### Table of maximum atomic spin moment and maximum gap near the Fermi level for point defects in crystals that contain hydrogen

Calculations with PBEsol in VASP provided the maximum atomic spin moment and maximum gap near the Fermi level of the 11 point defects in crystals that contain hydrogen in the table.

| crystal | crystal structure | defect | max. spin moment of an atom (μB) | max. gap near the Fermi level (eV) |
|---|---|---|---|---|
| NaLi3H8N4 | I-4 | Li vacancy (4-fold site), cell of 31 atoms | 0.107 | 2.510 |
| LiH2N | I-4 | Li vacancy (4-fold site), cell of 31 atoms | 0.138 | 3.101 |
| LiHS | Pmc2_1 | H vacancy (site 2 of 2), cell of 23 atoms | 0.336 | 2.932 |
| NaH | rock salt | H vacancy, cell of 31 atoms | 0.016 | 1.961 |
| LiSrH3 | cubic perovskite | H vacancy, cell of 39 atoms | 0.040 | 0.886 |
| CaMg3H8 | Immm | H vacancy (next to 1 Ca, 1 H and 2 Mg), cell of 23 atoms | 0.071 | 1.997 |
| KMgH3 | cubic perovskite | H vacancy, cell of 39 atoms | 0.034 | 1.543 |
| RbH | I4/mmm | Rb vacancy, −2% biaxial strain in the (001) plane, cell of 31 atoms | 0.036 | 2.724 |
| CsHSO4 | P2_1/c | F-doped, cell of 28 atoms | 0.221 | 3.339 |
| K2MgH4 | I4/mmm | 12.5% O, +3.6% biaxial strain in the (001) plane | 0.147 | 3.161 |
| NaAlH2CO5 | Imma | P-doped, cell of 40 atoms | 0.340 | 2.522 |

With 0.340 μB, the maximum atomic spin moment of P-doped NaAlH2CO5 is the largest in the set. With 0.016 μB, that of the H vacancy in NaH is the smallest. With some exceptions, the crystals with a larger maximum gap near the Fermi level are also those with a larger maximum atomic spin moment. Although the maximum gap near the Fermi level of the Li vacancy in LiH2N (3.101 eV) is larger than that of P-doped NaAlH2CO5 (2.522 eV), the maximum atomic spin moment of the Li vacancy in LiH2N (0.138 μB) is smaller than that of P-doped NaAlH2CO5 (0.340 μB). The H vacancy in NaH and the H vacancy in LiSrH3 also depart from the trend. The H vacancy in NaH has the larger maximum gap near the Fermi level (1.961 eV against 0.886 eV) but the smaller maximum atomic spin moment (0.016 μB against 0.040 μB). With maximum gap near the Fermi level values of 2.510 eV and 2.522 eV, the Li vacancy in NaLi3H8N4 and P-doped NaAlH2CO5 are nearly identical in this respect, yet their maximum atomic spin moment values, 0.107 μB and 0.340 μB, differ clearly.